Here we collect the density and volume per atom of 13 crystals that contain chlorine. The values come from calculations with PBE, run in the unnamed code. The column for mean atomic mass does not come from the calculations. It is taken from the formula.

```json
[
  {"crystal": "Na3Cl2", "structure": "R-3c", "mean atomic mass (u)": 28, "density (g/cm³)": 1.6, "volume per atom (Å³)": 29.49},
  {"crystal": "LiCl", "structure": "R3m", "mean atomic mass (u)": 21, "density (g/cm³)": 1.7, "volume per atom (Å³)": 20.83},
  {"crystal": "CaCl", "structure": "wurtzite", "mean atomic mass (u)": 38, "density (g/cm³)": 2.0, "volume per atom (Å³)": 31.38},
  {"crystal": "Na7Cl8", "structure": "Fm-3m", "mean atomic mass (u)": 30, "density (g/cm³)": 2.0, "volume per atom (Å³)": 24.57},
  {"crystal": "GeCl3", "structure": "ReO3 type", "mean atomic mass (u)": 45, "density (g/cm³)": 2.5, "volume per atom (Å³)": 29.63},
  {"crystal": "Cs2Cl", "structure": "Pnnm", "mean atomic mass (u)": 100, "density (g/cm³)": 2.6, "volume per atom (Å³)": 63.56},
  {"crystal": "CaPtCl6", "structure": "Fm-3m", "mean atomic mass (u)": 56, "density (g/cm³)": 2.8, "volume per atom (Å³)": 32.76},
  {"crystal": "CsGaCl2", "structure": "P-3m1", "mean atomic mass (u)": 68, "density (g/cm³)": 3.2, "volume per atom (Å³)": 35.62},
  {"crystal": "Zr2GeCl4", "structure": "P6mm", "mean atomic mass (u)": 57, "density (g/cm³)": 3.3, "volume per atom (Å³)": 28.84},
  {"crystal": "PbBiCl5", "structure": "P1", "mean atomic mass (u)": 85, "density (g/cm³)": 4.1, "volume per atom (Å³)": 34.34},
  {"crystal": "CuCl", "structure": "wurtzite", "mean atomic mass (u)": 49, "density (g/cm³)": 4.1, "volume per atom (Å³)": 19.96},
  {"crystal": "CoCl", "structure": "CsCl type", "mean atomic mass (u)": 47, "density (g/cm³)": 5.4, "volume per atom (Å³)": 14.46},
  {"crystal": "Cu2BrCl", "structure": "R-3m", "mean atomic mass (u)": 61, "density (g/cm³)": 5.5, "volume per atom (Å³)": 18.39}
]
```

The density tends to follow the mean atomic mass. When the mean atomic mass is higher, the density is mostly higher. Cs2Cl and CoCl break the pattern. The mean atomic mass is 100 u for Cs2Cl and 47 u for CoCl. The density is 2.6 g/cm³ for Cs2Cl and 5.4 g/cm³ for CoCl, so that of Cs2Cl is lower. Cs2Cl has heavier atoms, yet it is less dense than CoCl. Its atoms take up more room, at 63.56 Å³ against 14.46 Å³. That accounts for the difference.